This table contains calculated band gap, ionisation energy and electron affinity for 6 films with (110) faces. Method: WC. Code: GPAW. All calculations use structures previously relaxed with HSE06.

```
crystal       crystal structure    film  band gap (eV)  ionisation energy (eV)  electron affinity (eV)
GaAlAs2(110)              I-42d   6.0 Å            0.3                     5.2                     4.9
SiN2(110)                  Pa-3   7.9 Å            0.6                     5.4                     4.8
AlInP2(110)               I-42d   6.0 Å            0.7                     5.4                     4.7
Ga2GeTe(110)              I-42d   4.2 Å            1.2                     5.0                     3.8
ZnBeTe2(110)              I-42d  10.3 Å            2.0                     5.3                     3.3
SrGeF6(110)               Fm-3m   8.9 Å            4.3                     7.4                     3.1
```

Ordered by band gap, the crystals fall in exactly the reverse sequence of their order by electron affinity. Extremes of band gap: maximum 4.3 eV (SrGeF6(110)), minimum 0.3 eV (GaAlAs2(110)).